**Calculated elastic constant C33, elastic constant C11 and volume per atom for crystals of space group P4/mmm**

Below are calculated values of the elastic constant C33, elastic constant C11 and volume per atom for 13 crystals of space group P4/mmm. The method throughout was EAM, run in LAMMPS. The mean atomic mass is not a calculated result. It follows directly from the formula.

```
crystal    C33 (GPa)  mean atomic mass (u)  C11 (GPa)  volume per atom (Å³)
FeCoNi5Pt        208                  75.4     237.62                  11.2
Al6CuAg          141                  41.7     151.90                  16.1
Fe6CoNi          206                  56.6     300.11                  11.6
AlFeNi6          186                  54.4     247.77                  11.5
Ag3Au            127                 130.1     173.56                  16.9
FeNi6Pt          219                  75.4     241.63                  11.2
FeAg             171                  81.9     212.18                  15.0
Cu2AgPt          196                 107.5     189.42                  13.7
AlAg             122                  67.4     135.01                  16.8
CoCu2Ag          160                  73.5     172.45                  13.4
Fe6CoPt          257                  73.6     363.38                  11.5
Fe4Co3Pd         223                  63.3     219.09                  11.8
Fe5Co2Ni3        169                  57.3     254.04                  11.4
```

Where the elastic constant C11 is higher, the volume per atom is mostly smaller, though not in every case. It does not hold for Fe6CoNi against FeCoNi5Pt: elastic constant C11 300.11 GPa against 237.62 GPa, but volume per atom 11.6 Å³ against 11.2 Å³, so the volume per atom of Fe6CoNi is larger.